Here are 8 point defects in crystals that contain oxygen. Their gap between filled and empty levels and change in volume per atom were calculated with LDA in CP2K 2026.2.

\begin{tabular}{lrrrr}
\hline
crystal & crystal structure & defect & gap between filled and empty levels (eV) & change in volume (\%) \\
\hline
Ga2O3 & R-3c & 25\% Cd & 0.000 & 8.36 \\
CaZn3O4 & R3m & 25\% F & 0.000 & 6.94 \\
ZnO & zinc blende & 6.25\% Pb & 1.259 & 3.47 \\
MgZn2CdO4 & Pm & 12.5\% In & 0.000 & 2.52 \\
SnO2 & P1 & 6.25\% N & 0.774 & 0.51 \\
ZnSn3O4 & I4mm & 8.33\% Sb & 0.000 & -1.01 \\
ZnGa2O4 & spinel & Co-doped, cell of 28 atoms & 1.306 & -1.43 \\
LaCO & C2/m & Y-doped, cell of 24 atoms & 2.759 & -2.52 \\
\hline
\end{tabular}

Crystals with a larger change in volume per atom mostly have a smaller gap between filled and empty levels. ZnO with 6.25% Pb breaks the pattern relative to ZnSn3O4 with 8.33% Sb, with a larger change in volume per atom (3.47 % vs −1.01 %) but a larger gap between filled and empty levels (1.259 eV vs 0.000 eV).